## Mean nearest-neighbour distance and surface energy of films with (111) faces that contain cobalt

Using UPET 0.3.1 with PET-OMat-S, we computed the mean nearest-neighbour distance and surface energy of 6 films with (111) faces that contain cobalt, and the table reports the results.

```
crystal     crystal structure    film  mean nearest-neighbour distance (Å)  surface energy (J/m²)
Co(111)                   fcc  10.2 Å                                2.451                   2.07
CoPd3(111)         Cu3Au type   4.5 Å                                2.581                   1.40
MnCo3(111)         Cu3Au type   3.9 Å                                2.386                   2.18
Co3Mo(111)         Cu3Au type   6.1 Å                                2.490                   2.45
TiCo3(111)         Cu3Au type   6.1 Å                                2.507                   2.26
TaCo3(111)         Cu3Au type   8.3 Å                                2.518                   2.41
```

For these crystals, knowing the surface energy says little about the mean nearest-neighbour distance.